This update covers 14 crystals that contain boron, with the elastic constant C33 and shear modulus of each calculated with PET-OMat-S in UPET.

| crystal | structure | C33 (GPa) | shear modulus (GPa) |
|---|---|---|---|
| Li2InBS4 | I-4 | 61.30 | 20 |
| CaPtB2O6 | R-3 | 123.97 | 48 |
| ScInB2O6 | R-3 | 181.56 | 73 |
| Al3BSbP3 | P3m1 | 185.88 | 35 |
| Ti6SiSnB | P-6 | 194.90 | 78 |
| Pt5B4 | P6_3/mmc | 217.35 | 37 |
| Ti2SnB | P6_3/mmc | 231.70 | 77 |
| GaBO3 | R-3c | 248.65 | 96 |
| CoRuB2 | I-4m2 | 312.18 | 84 |
| B4As2PN | P-42m | 322.06 | 142 |
| TaWB4 | P-6m2 | 570.23 | 207 |
| VMoB4 | P-6m2 | 598.25 | 218 |
| AlB2PN2 | P3m1 | 608.05 | 66 |
| B6PN5 | R3 | 794.62 | 295 |

Of the crystals in the table, B6PN5 has the highest shear modulus, at 295 GPa, and Li2InBS4 the lowest, at 20 GPa. As a rough rule here, the higher the shear modulus, the higher the elastic constant C33. GaBO3 and AlB2PN2 go against this. The shear modulus of GaBO3 is higher (96 GPa versus 66 GPa), but its elastic constant C33, 248.65 GPa, is lower than the 608.05 GPa of AlB2PN2. The 3 crystals that contain nitrogen have a mean shear modulus of 168 GPa, compared with 88 GPa for the rest.